Bulk modulus and elastic constant C33 for a set of crystals of four elements

For 8 crystals of four elements, the table gives the bulk modulus and elastic constant C33 as calculated with SevenNet-0. The calculations were run in SevenNet 0.13.0. Unlike the other columns, the mean atomic mass was not calculated but taken from the formula.

```
crystal      structure  bulk modulus (GPa)  C33 (GPa)  mean atomic mass (u)
Na2Li2TeSe         R3m               22.29       31.3                 44.41
ZrSn3TeS7          R3m               29.19       53.0                 66.61
NbCrS2O10           P4               40.30       64.6                 26.36
Al2In2SbAs3        R3m               50.93       89.1                 78.77
CaYAsS          P4/mmm               59.80      118.1                 58.99
BaSr2Ti3O9       P-3m1              163.89      296.5                 40.01
TiTaW2Mo4         R-3m              248.29      322.2                122.54
MnFe2NiPt2      P4/mmm              298.91      341.1                102.58
```

Of all the crystals here, MnFe2NiPt2 has the highest elastic constant C33 (341.1 GPa), while Na2Li2TeSe has the lowest (31.3 GPa). Ranking the table by elastic constant C33 gives exactly the ranking by bulk modulus, with no crystal out of place. If you separate the 3 crystals that contain sulfur from the others, the mean elastic constant C33 comes to 78.6 GPa for them and 216.0 GPa for the rest.

Keep in mind that these calculations say nothing about whether each crystal can actually be made. Some of them are known only on paper.